**Notes on films that contain strontium: minimum direct gap and ionisation energy**

Below are 13 films that contain strontium. For each, the minimum direct gap and ionisation energy were calculated with PBEsol, using Quantum ESPRESSO. A prior relaxation with PBE provided the crystal structures.

```
crystal               crystal structure                     film  minimum direct gap (eV)  ionisation energy (eV)
SrF2(111)                      fluorite                    6.8 Å                    6.363                   7.681
BaSrF4(11-20)                      R-3m                    4.3 Å                    5.817                   6.925
SrPbCl4(11-20)                     R-3m                   10.0 Å                    4.067                   6.863
SrZrO3(100)                        Pnma                   11.8 Å                    3.576                   5.835
Sr2ZrHfO6(001)                   P2_1/c                    5.9 Å                    3.250                   5.038
BaSrH4(101)                      P4/mmm                    3.5 Å                    2.574                   4.388
SrCaTeS(11-20)                      R3m                   11.0 Å                    1.587                   4.242
SrSnSe2(11-20)                     R-3m                    8.8 Å                    1.531                   4.143
BaSrO2(11-20)                      R-3m                    9.6 Å                    1.514                   2.849
Sr4HN2F(11-20)                        –    8 Å, H at the surface                    1.026                   2.435
Sr4BrN2F(11-20)                       –   8 Å, Br at the surface                    0.795                   2.846
Sr4N2ClF(11-20)                       –   8 Å, Cl at the surface                    0.772                   2.552
Sr3Cd3Ge3Te8Se4(100)                  –  13 Å, Se at the surface                    0.689                   5.423
```

At the top of the range lies SrF2(111), with an ionisation energy of 7.681 eV. At the bottom lies Sr4HN2F(11-20), with 2.435 eV. A trend is visible. Crystals with a higher ionisation energy mostly show a larger minimum direct gap. Not every pair follows this. Sr3Cd3Ge3Te8Se4(100) has an ionisation energy of 5.423 eV, and SrSnSe2(11-20) one of 4.143 eV. The minimum direct gap of Sr3Cd3Ge3Te8Se4(100) is smaller, however, at 0.689 eV compared with 1.531 eV. We may divide the table into two groups. The 3 crystals that contain nitrogen have a mean ionisation energy of 2.611 eV. The others have one of 5.339 eV.